## Elastic constant C12, shear modulus and volume per atom of crystals of space group P3m1

For 17 crystals of space group P3m1, the elastic constant C12, shear modulus and volume per atom were calculated with MACE-MPA-0, using MACE 0.3.16. The values are given in the table below.

| crystal | C12 (GPa) | shear modulus (GPa) | volume per atom (Å³) |
|---|---|---|---|
| Co3Ni4Cu | 154.1 | 84 | 11.06 |
| CoNi2Pt3Si3 | 154.8 | 19 | 14.75 |
| ZnCd2S3 | 39.5 | 18 | 24.20 |
| Al5BSb6 | 42.4 | 25 | 28.03 |
| Zn5HgTe6 | 35.5 | 19 | 30.99 |
| MgZn2Te3 | 30.1 | 17 | 31.47 |
| Cu4Te2SeS | 48.6 | 12 | 22.45 |
| Al2InAs3 | 48.1 | 28 | 25.20 |
| LuYO3 | 148.3 | 49 | 13.27 |
| Zn5BeTeS5 | 51.7 | 31 | 20.61 |
| Al2CuRh2 | 125.7 | 36 | 15.34 |
| Si3Sn13 | 37.4 | 14 | 32.50 |
| AlGa4In3Sb8 | 35.4 | 23 | 32.07 |
| Al5GaP3N3 | 75.5 | 52 | 15.17 |
| ZrTiWN3 | 211.6 | 82 | 10.74 |
| Si3Sn5 | 42.7 | 17 | 29.42 |
| GaBAsN | 59.3 | 50 | 13.24 |

ZrTiWN3 is found to have the highest elastic constant C12 in the table (211.6 GPa), while MgZn2Te3 has the lowest (30.1 GPa). For most entries, a higher elastic constant C12 is accompanied by a smaller volume per atom. An exception is found in CoNi2Pt3Si3 and GaBAsN: CoNi2Pt3Si3 has the higher elastic constant C12 of the two (154.8 GPa against 59.3 GPa), yet its volume per atom is larger than that of GaBAsN (14.75 Å³ against 13.24 Å³).